## Computed band gaps for crystals of space group I4/mmm

Below are 11 crystals of space group I4/mmm. The band gaps shown for them are PBE0@PBE results from GPAW. The geometries were fixed in advance. They had been relaxed with PBE. The mean atomic mass is the exception among the columns. It follows from the formula alone.

| crystal | band gap (eV) | mean atomic mass (u) |
|---|---|---|
| Ba2HfS4 | 2.5 | 83 |
| Na12I2BrClO4 | 4.1 | 35 |
| Cs2CdCl2F2 | 5.5 | 70 |
| Bi2SeO2 | 1.8 | 106 |
| Cs2RbF3 | 7.9 | 68 |
| CsK3I2Br2 | 5.5 | 83 |
| BaO2 | 4.7 | 56 |
| Cs2HgO2 | 4.3 | 100 |
| Ba4TaNbAl2O12 | 3.3 | 53 |
| Mg2ZnCdO4 | 2.7 | 36 |
| Cs2CdCl4 | 5.1 | 74 |

Cs2RbF3 has the largest band gap here, 7.9 eV. Bi2SeO2 has the smallest, 1.8 eV. The band gap and the mean atomic mass do not track each other here. Knowing one tells you little about the other. Now split the table. 5 crystals contain caesium. Their mean band gap is 5.7 eV. The others average 3.2 eV. A word of caution. Some of these crystals exist only on paper. Calculations of this kind cannot tell whether they can be made.